### Shear modulus, elastic constant C44 and elastic constant C11 for crystals of space group P3m1 that contain tellurium: calculated values

For 16 crystals of space group P3m1 that contain tellurium, we calculated shear modulus, elastic constant C44 and elastic constant C11 with Stillinger-Weber as implemented in LAMMPS, and the results are collected below.

| crystal | shear modulus (GPa) | C44 (GPa) | C11 (GPa) |
|---|---|---|---|
| Zn7CdTe2S6 | 37.25 | 28.09 | 177.3 |
| Zn6Te2Se3S | 34.49 | 27.64 | 152.2 |
| Zn3Hg3TeS5 | 29.29 | 23.37 | 139.4 |
| Zn6TeSe5 | 31.01 | 24.34 | 133.9 |
| Zn5HgTeSe5 | 28.73 | 22.64 | 124.4 |
| Zn3HgTe2SeS | 26.90 | 23.17 | 121.1 |
| Cd8TeSe4S3 | 32.59 | 30.33 | 99.9 |
| Zn5CdTe5S | 22.45 | 21.49 | 87.2 |
| Cd3Te2S | 24.13 | 22.43 | 81.1 |
| Cd2TeSe | 24.31 | 22.52 | 80.8 |
| ZnCd2Te3 | 20.13 | 16.84 | 79.9 |
| ZnHg2Te2S | 17.62 | 17.55 | 72.4 |
| Hg4TeSe3 | 16.83 | 15.70 | 70.5 |
| Cd5HgTe6 | 18.92 | 17.17 | 70.0 |
| Hg8Te4Se3S | 16.16 | 14.99 | 69.2 |
| HgCdTe2 | 17.09 | 15.42 | 66.6 |

As a rule, crystals with a higher elastic constant C44 here also have a higher shear modulus, though not every pair follows it. The tendency does not hold for ZnHg2Te2S and ZnCd2Te3. The elastic constant C44 is 17.55 GPa for ZnHg2Te2S and 16.84 GPa for ZnCd2Te3, while the shear modulus is 17.62 GPa and 20.13 GPa respectively, so the shear modulus of ZnHg2Te2S is lower.

Averaged over the 8 crystals that contain mercury, the shear modulus is 21.44 GPa, compared with 28.30 GPa for the rest. At one end of the shear modulus range we find Zn7CdTe2S6 with 37.25 GPa, and at the other end Hg8Te4Se3S with 16.16 GPa.